# Maximum atomic spin moments of crystals of four elements

The maximum atomic spin moments listed here for 9 crystals of four elements are calculated values (r2SCAN, VASP). Structures were relaxed beforehand with PBE+U. The mean atomic mass is not a calculated result but follows from the formula.

```
crystal      structure  max. spin moment of an atom (μB)  mean atomic mass (u)
K2Mn2O3F2         C2/m                               3.8                  30.5
Cs2Fe2As2O9        P-1                               4.0                  44.8
Ba2CrIrO6        Fm-3m                               2.6                  61.5
Sr2VWO6          Fm-3m                               2.2                  50.6
YV3HgO8         Cmc2_1                               1.8                  43.9
Ba2NbMnO6       I4/mmm                               3.7                  51.8
Ba2VCu2O5         Cmmm                               1.4                  53.3
V6Zn2NiO18         P-1                               1.6                  29.0
RbNaMnO3          Cmcm                               2.7                  35.2
```

The maximum atomic spin moment ranges from 1.4 μB for Ba2VCu2O5 to 4.0 μB for Cs2Fe2As2O9. A plot of mean atomic mass against maximum atomic spin moment for these crystals would show scatter rather than a trend. Crystals that contain vanadium (4 in the table) average 1.8 μB in maximum atomic spin moment, while the others average 3.4 μB.